# The work function, density of states near the Fermi level and surface energy of films that contain iridium

For 14 films that contain iridium, the table gives the work function, density of states near the Fermi level and surface energy. The values come from calculations with PBEsol, carried out in Quantum ESPRESSO 7.5.

| crystal | crystal structure | film | work function (eV) | DOS within 0.2 eV of the Fermi level (states/eV per atom) | surface energy (J/m²) |
|---|---|---|---|---|---|
| Mn2AuIr(110) | P4/mmm | 7.9 Å | 4.760 | 1.08 | 2.079 |
| NbIrSi(001) | Pnma | 10.9 Å | 4.379 | 0.70 | 3.131 |
| CoIr2Ru(010) | Cm | 5.4 Å | 4.820 | 1.58 | 3.446 |
| CoNiIrSi6(100) | I4mm | 7.7 Å | 4.891 | 0.31 | 1.605 |
| IrO2(001) | I4_1/amd | 9.6 Å | 5.032 | 0.77 | 1.481 |
| CoIr(001) | C2/m | 4.3 Å | 5.367 | 1.37 | 3.246 |
| AgIrGe2(100) | Pmn2_1 | 3.7 Å | 4.853 | 0.66 | 1.075 |
| Zr2Ir(101) | I4/mcm | 6.4 Å | 3.906 | 1.23 | 2.009 |
| AlIr(110) | CsCl type | 19.0 Å | 5.077 | 0.24 | 1.996 |
| CuIr2(101) | I4/mcm | 3.5 Å | 4.826 | 1.05 | 1.724 |
| Co2PtIr(100) | I-4m2 | 7.3 Å | 5.178 | 1.50 | 2.768 |
| IrMo(11-20) | WC type | 9.6 Å | 4.598 | 0.98 | 3.403 |
| PdIr(10-11) | R-3m | 9.4 Å | 5.238 | 1.32 | 2.348 |
| PtIrSiGe(010) | P2_1/m | 3.6 Å | 4.649 | 0.45 | 1.398 |

The surface energy broadly follows the density of states near the Fermi level. Compare Zr2Ir(101) with NbIrSi(001). The density of states near the Fermi level is 1.23 states/eV per atom for Zr2Ir(101) and 0.70 states/eV per atom for NbIrSi(001). The surface energy, however, is 2.009 J/m² for Zr2Ir(101) and 3.131 J/m² for NbIrSi(001), so it is lower for Zr2Ir(101). The tendency also fails for PdIr(10-11) and IrMo(11-20). The density of states near the Fermi level is higher for PdIr(10-11) (1.32 states/eV per atom) than for IrMo(11-20) (0.98 states/eV per atom). The surface energy, by contrast, is lower for PdIr(10-11) (2.348 J/m²) than for IrMo(11-20) (3.403 J/m²). Averaged over the 4 crystals that contain cobalt, the surface energy is 2.766 J/m². For the remaining crystals the mean is 2.064 J/m².